### Minimum direct gap, ionisation energy and electron affinity of single layers that contain oxygen

Here, 7 single layers that contain oxygen are listed with their minimum direct gap, ionisation energy and electron affinity. Each value was computed with LDA in GPAW. Before these calculations, all structures were relaxed with r2SCAN+rVV10.

| crystal | minimum direct gap (eV) | ionisation energy (eV) | electron affinity (eV) |
|---|---|---|---|
| B2O3 | 5.8 | 7.415 | 2.268 |
| SnPHO3 | 4.1 | 6.181 | 2.166 |
| HfSnO3 | 3.8 | 5.733 | 2.319 |
| SnO | 2.8 | 5.661 | 3.138 |
| PbO | 2.8 | 5.104 | 2.463 |
| CdH2O2 | 2.2 | 4.561 | 2.386 |
| GeO | 2.1 | 5.831 | 3.821 |

Crystals with a larger minimum direct gap tend to have a smaller electron affinity. This is a general trend and not a strict rule. Comparing SnO and CdH2O2 shows an exception. The minimum direct gap is larger for SnO (2.8 eV) than for CdH2O2 (2.2 eV). The electron affinity, however, is larger for SnO (3.138 eV) than for CdH2O2 (2.386 eV). Among these crystals, the minimum direct gap is largest for B2O3, with 5.8 eV. It is smallest for GeO, with 2.1 eV.